Crystals of space group Fm-3m that contain oxygen: densities of states near the Fermi level

The 9 crystals of space group Fm-3m that contain oxygen in the table below are compared by their densities of states near the Fermi level, which were computed with VASP at the rSCAN level. Before these calculations, the structures of the crystals had been relaxed with a different method, PBEsol. The mean atomic mass is included for comparison, and it is obtained from the chemical formula rather than from the calculations.

\begin{tabular}{lrr}
\hline
crystal & DOS within 0.2 eV of the Fermi level (states/eV per atom) & mean atomic mass (u) \\
\hline
LaYTi2O6 & 0.40 & 42 \\
La2ScTiO6 & 0.45 & 47 \\
SrMn2PbO6 & 0.18 & 50 \\
La2ScRuO6 & 0.31 & 52 \\
BaSrRu2O6 & 0.28 & 52 \\
SrRu2PbO6 & 0.25 & 59 \\
Ba2CuWO6 & 0.21 & 62 \\
CuWPb2O6 & 0.21 & 76 \\
BaBiO3 & 0.14 & 79 \\
\hline
\end{tabular}

Of all the crystals in the table, La2ScTiO6 has the highest density of states near the Fermi level at 0.45 states/eV per atom, while BaBiO3 has the lowest density of states near the Fermi level at 0.14 states/eV per atom. The mean atomic mass and the density of states near the Fermi level appear to be inversely linked, since a higher mean atomic mass generally comes with a lower density of states near the Fermi level in this set.

Not all crystals fit this pattern, as the case of SrRu2PbO6 and SrMn2PbO6 shows: the mean atomic mass of SrRu2PbO6 is higher (59 u against 50 u), while its density of states near the Fermi level is higher (0.25 states/eV per atom against 0.18 states/eV per atom). The 3 crystals that contain lanthanum have a mean density of states near the Fermi level of 0.39 states/eV per atom, compared with 0.21 states/eV per atom for the rest.

Calculations like these do not establish whether all of the crystals can be made in practice, and some of them exist only on paper.